Comparison of minimum direct gaps across crystals of space group R-3m that contain nitrogen

Calculations with AM05 in Elk gave the minimum direct gaps of the 10 crystals of space group R-3m that contain nitrogen shown below. The crystal structures were relaxed beforehand with PBEsol. Unlike the other columns, the mean atomic mass requires no calculation, only the formula.

```
crystal  minimum direct gap (eV)  mean atomic mass (u)
ScGaN2                     2.831                  35.7
ScInN2                     2.566                  46.9
ScAlN2                     2.487                  25.0
MgSnN2                     2.153                  42.8
YInN2                      1.949                  57.9
MgZrN2                     2.010                  35.9
GaAlN2                     2.825                  31.2
MgGeN2                     2.863                  31.2
MgPbN2                     0.562                  64.9
GaInN2                     0.668                  53.1
```

- A higher mean atomic mass generally goes with a smaller minimum direct gap.
- Compare ScGaN2 and ScAlN2. The mean atomic mass is higher for ScGaN2 (35.7 u) than for ScAlN2 (25.0 u), while the minimum direct gap is larger for ScGaN2 (2.831 eV) than for ScAlN2 (2.487 eV).
- Crystals that contain scandium, 3 in number, show a mean minimum direct gap of 2.628 eV, while the others show 1.861 eV.
- Replacing one element by the next member of its group does not shift the minimum direct gap consistently: ScAlN2 2.487 eV, ScGaN2 2.831 eV, ScInN2 2.566 eV.